### Density of states near the Fermi level and formation energy of crystals with the cubic perovskite structure

The table holds density of states near the Fermi level and formation energy for 12 crystals with the cubic perovskite structure. The values come from r2SCAN calculations run in GPAW. The mean atomic mass is not a calculated result. It follows from the formula.

| crystal | mean atomic mass (u) | DOS within 0.2 eV of the Fermi level (states/eV per atom) | formation energy (eV/atom) |
|---|---|---|---|
| CsHgBr3 | 114.6 | 0.142 | -1.31 |
| CsNbSe3 | 92.5 | 0.436 | -0.97 |
| CsTlCl3 | 88.7 | 0.191 | -1.54 |
| BaBiO3 | 78.9 | 0.151 | -1.96 |
| CsNbS3 | 64.4 | 0.372 | -1.17 |
| CsGaCl3 | 61.8 | 0.166 | -1.61 |
| KPtF3 | 58.2 | 0.262 | -1.75 |
| BaTiS3 | 56.3 | 0.169 | -1.91 |
| BaNbO3 | 55.6 | 0.251 | -3.11 |
| SrGeS3 | 51.3 | 0.462 | -0.91 |
| KPdF3 | 40.5 | 0.263 | -2.03 |
| CsZnH3 | 40.3 | 0.070 | 0.01 |

Of all entries, SrGeS3 has the highest density of states near the Fermi level, at 0.462 states/eV per atom, and CsZnH3 the lowest, at 0.070 states/eV per atom. Knowing the formation energy of a crystal in this table says little about its density of states near the Fermi level.